**Crystals of three elements: minimum direct gaps**

CP2K calculations with LDA give the minimum direct gaps of the 8 crystals of three elements listed here. Before these calculations, each structure was relaxed with PBEsol. The column of mean atomic mass follows directly from each formula.

| crystal | minimum direct gap (eV) | mean atomic mass (u) |
|---|---|---|
| Mg2TiO4 (spinel) | 4.49 | 22.92 |
| GaCuO2 (P6_3/mmc) | 1.65 | 41.32 |
| TiSi5C6 (P3m1) | 1.33 | 21.70 |
| K3Cu3P2 (R-3m) | 1.30 | 46.23 |
| GaBP2 (P3m1) | 0.99 | 35.62 |
| CsRb3Se6 (Cm) | 0.82 | 86.31 |
| Ag2GeS3 (Cmc2_1) | 0.46 | 64.09 |
| Cd2SnO4 (Pbam) | 0.37 | 58.22 |

Mg2TiO4 has the largest minimum direct gap (4.49 eV), Cd2SnO4 the smallest (0.37 eV). A higher mean atomic mass tends to go with a smaller minimum direct gap.

Compared with Cd2SnO4, CsRb3Se6 has a higher mean atomic mass, 86.31 u against 58.22 u, but a larger minimum direct gap, 0.82 eV against 0.37 eV. Crystals that contain oxygen (3 in total) average 2.17 eV in minimum direct gap, the others 0.98 eV.